Computed outward shift of the neighbours, maximum shift of a host atom, defect formation energy and density of states near the Fermi level of selected germanium vacancies

This table collects calculated outward shift of the neighbours, maximum shift of a host atom, defect formation energy and density of states near the Fermi level for 7 germanium vacancies. All values come from PBE calculations carried out in the unnamed plane-wave code.

| crystal | crystal structure | defect | mean outward shift of neighbours (Å) | max. shift of a host atom (Å) | defect formation energy (eV) | DOS within 0.4 eV of the Fermi level (states/eV per atom) |
|---|---|---|---|---|---|---|
| GeSn3 | P-4m2 | Ge vacancy, −1.6% biaxial strain in the (001) plane, cell of 31 atoms | −0.508 | 0.5 | 1.287 | 0.3 |
| Si2GeSnC2 | P3m1 | Ge vacancy (site 1 of 2), cell of 47 atoms | −0.473 | 0.5 | −0.491 | 0.1 |
| GeSn2C | R3m | Ge vacancy, cell of 27 atoms | −0.360 | 0.4 | −0.467 | 0.2 |
| LaCu2Ge2 | I4/mmm | Ge vacancy, cell of 24 atoms | −0.175 | 0.2 | 2.052 | 0.4 |
| ScFeGe | P-62m | Ge vacancy (next to 6 Fe and 3 Sc), cell of 26 atoms | −0.135 | 0.4 | 2.287 | 0.9 |
| NiPtSiGe | Pm | Ge vacancy (8-fold site), cell of 31 atoms | −0.056 | 0.2 | 1.178 | 0.3 |
| Ta3Ge | Pm-3n | Ge vacancy, cell of 31 atoms | 0.021 | 0.0 | 3.714 | 1.0 |

The density of states near the Fermi level is highest for the Ge vacancy in Ta3Ge and lowest for the Ge vacancy in Si2GeSnC2, the two values being 1.0 states/eV per atom and 0.1 states/eV per atom. On the whole, the defect formation energy is higher where the density of states near the Fermi level is higher. The 3 crystals that contain tin have a mean density of states near the Fermi level of 0.2 states/eV per atom, against 0.7 states/eV per atom for the others. The defects are neutral, and their energies are for atoms exchanged with the pure elements.